# Formation energy and lattice parameter c of crystals of the NiAs type

Table of formation energy and lattice parameter c for 12 crystals of the NiAs type. The calculations were done in UPET with PET-MAD-S 1.6. Mean atomic mass is worked out from the formula, not computed in the runs.

```
crystal  formation energy (eV/atom)  mean atomic mass (u)   c (Å)
BAs                          1.1018                    43  5.4219
BP                           0.9445                    21  5.0729
AgBi                         0.1435                   158  5.6295
PtSe                        -0.0313                   137  5.5105
PtAs                        -0.2932                   135  5.4403
PdBi                        -0.3028                   158  5.6826
SnS                         -0.3574                    75  7.1123
ZnPt                        -0.3964                   130  5.5294
CdS                         -0.7164                    72  6.4815
TaP                         -0.9594                   106  6.6543
TiS                         -1.6232                    40  6.4024
NaCl                        -2.0423                    29  7.0003
```

The lattice parameter c runs from 5.0729 Å for BP up to 7.1123 Å for SnS. Roughly speaking, formation energy runs against lattice parameter c: a larger lattice parameter c mostly goes with a lower formation energy. Not every pair follows it. For SnS the lattice parameter c is 7.1123 Å and for TiS it is 6.4024 Å, but the formation energy of SnS (-0.3574 eV/atom) is higher than that of TiS (-1.6232 eV/atom). AgBi also goes against the trend when compared with PtAs. It has the larger lattice parameter c, 5.6295 Å to 5.4403 Å, and still its formation energy of 0.1435 eV/atom is higher than the -0.2932 eV/atom found for PtAs. The lattice parameter c of BAs (5.4219 Å) is almost that of PtAs (5.4403 Å), while the formation energy is 1.1018 eV/atom for BAs and -0.2932 eV/atom for PtAs.